The following table holds calculated distance to the site's neighbours, substitution energy and change in volume per atom for 12 point defects in crystals that contain indium. The calculations used PBE and were run in the unnamed plane-wave code.

| crystal | crystal structure | defect | mean distance to neighbours (Å) | substitution energy (eV) | change in volume (%) |
|---|---|---|---|---|---|
| GaInAsP | R3m | Si-doped, cell of 28 atoms | 2.52 | 1.77 | 0.606 |
| InCoCuSb | Pmn2_1 | Mg-doped, cell of 32 atoms | 2.69 | 0.01 | -0.325 |
| GaInBAs3 | P3m1 | Se-doped, cell of 24 atoms | 2.81 | -0.43 | 5.863 |
| ScGaInSb3 | I4mm | Cd-doped, cell of 30 atoms | 3.01 | 0.15 | -0.539 |
| LuInAu2 | Heusler | Pd-doped, cell of 32 atoms | 2.97 | -0.32 | -0.503 |
| AlGa3In2N6 | P3m1 | C-doped, cell of 36 atoms | 2.00 | 3.40 | 0.690 |
| AlGaIn5N7 | R3m | Si-doped, cell of 42 atoms | 2.48 | 3.04 | 2.952 |
| InBTeF4 | F-43m | As-doped, cell of 28 atoms | 3.15 | 1.43 | -0.588 |
| Sc3InB | Pm-3m | Ga-doped, cell of 35 atoms | 2.56 | 1.34 | 3.310 |
| InTlP2 | Cm | Ge-doped, −2% biaxial strain in the (11-20) plane, cell of 36 atoms | 2.43 | 0.89 | -0.163 |
| InAlN2 | I-42d | Pb-doped, cell of 32 atoms | 2.30 | 2.12 | 1.550 |
| GaInP2 | Pmn2_1 | Sn-doped, −2.25% biaxial strain in the (001) plane, cell of 32 atoms | 2.57 | 1.75 | 1.727 |

On the whole, a higher substitution energy goes with a smaller distance to the site's neighbours. As-doped InBTeF4 and Mg-doped InCoCuSb depart from this pattern. The substitution energy is higher for As-doped InBTeF4 (1.43 eV) than for Mg-doped InCoCuSb (0.01 eV), yet the distance to the site's neighbours of As-doped InBTeF4, at 3.15 Å, is larger than the 2.69 Å found for Mg-doped InCoCuSb. Energies of the neutral defects are referred to the pure elements, with which the atoms are exchanged.